## Results for crystals of two elements: density and mean nearest-neighbour distance

This table collects 10 crystals of two elements. Their density and mean nearest-neighbour distance were calculated with LAMMPS at the Vashishta level. Unlike the other columns, the mean atomic mass is worked out from the formula alone.

```
crystal	density (g/cm³)	mean atomic mass (u)	mean nearest-neighbour distance (Å)
SiO2 (P3_221)	2.643	20	1.595
SiO2 (Pccn)	2.456	20	1.596
SiO2 (I-4m2)	1.618	20	1.592
SiO2 (P1)	1.968	20	1.593
SiO2 (P6_522)	1.868	20	1.601
SiO2 (R32)	2.134	20	1.594
SiC (P3m1)	3.227	20	1.884
SiC (wurtzite)	3.273	20	1.876
InP (P4_2/mnm)	4.392	73	2.558
InP (wurtzite)	4.684	73	2.553
```

The largest mean nearest-neighbour distance in this set belongs to InP (P4_2/mnm) (2.558 Å). The smallest belongs to SiO2 (I-4m2) (1.592 Å). On the whole, mean nearest-neighbour distance and density rise together here: a larger mean nearest-neighbour distance usually comes with a higher density. An example that goes the other way: the mean nearest-neighbour distance of SiO2 (P6_522) (1.601 Å) is larger than that of SiO2 (P3_221) (1.595 Å), and still SiO2 (P6_522) has a lower density, 1.868 g/cm³ compared with 2.643 g/cm³.